This table shows the distance to the site's neighbours, substitution energy and change in volume per atom of 13 cadmium-doped crystals. None of the values is measured: all were calculated in UPET with PET-OMat-S.

\begin{tabular}{lrrrrr}
\hline
crystal & crystal structure & defect & mean distance to neighbours (Å) & substitution energy (eV) & change in volume (\%) \\
\hline
LaZnHg2 & Heusler & Cd-doped, cell of 32 atoms & 3.210 & -0.3 & 0.6 \\
AlPt3 & I4/mcm & Cd-doped, cell of 32 atoms & 2.852 & 2.2 & 1.1 \\
GaInP2 & P3m1 & Cd-doped, cell of 36 atoms & 2.538 & 0.8 & -0.2 \\
Al2AsP & Cm & Cd-doped, −3.6\% biaxial strain in the (11-20) plane, cell of 36 atoms & 2.537 & 1.5 & 0.8 \\
GaAs & wurtzite & Cd-doped, cell of 36 atoms & 2.612 & 0.8 & 1.1 \\
Mg2TaPt3 & P4/mmm & Cd-doped, cell of 24 atoms & 2.875 & 0.9 & 1.1 \\
ZnAl3 & Cu3Au type & Cd-doped, cell of 32 atoms & 2.916 & 0.4 & 1.6 \\
MgZnAg6 & P4/mmm & Cd-doped, cell of 32 atoms & 2.958 & 0.5 & 0.4 \\
TiZnO3 & R-3 & Cd-doped, cell of 40 atoms & 2.289 & 0.8 & 1.9 \\
Al3Ga2In3N8 & P3m1 & Cd-doped, cell of 48 atoms & 2.253 & 2.6 & 1.5 \\
Sc5GaN6 & C2/m & Cd-doped, cell of 24 atoms & 2.369 & 6.3 & 1.9 \\
In2SnTe & I-42d & Cd-doped, cell of 32 atoms & 2.871 & 0.3 & -0.4 \\
Li3N & P6/mmm & Cd-doped, cell of 32 atoms & 2.298 & 1.9 & 5.0 \\
\hline
\end{tabular}

If we compare the substitution energy with the distance to the site's neighbours, we see a general tendency for a higher substitution energy to come with a smaller distance to the site's neighbours. Cd-doped AlPt3 and Cd-doped TiZnO3 are one example that goes against this tendency. Cd-doped AlPt3 has the higher substitution energy (2.2 eV against 0.8 eV), but its distance to the site's neighbours is larger: 2.852 Å against 2.289 Å. Of all the crystals listed, Cd-doped LaZnHg2 has the largest distance to the site's neighbours, at 3.210 Å. The smallest distance to the site's neighbours belongs to Cd-doped Al3Ga2In3N8, at 2.253 Å.

Each defect is neutral, and its energy is calculated for an exchange of atoms with the pure elements.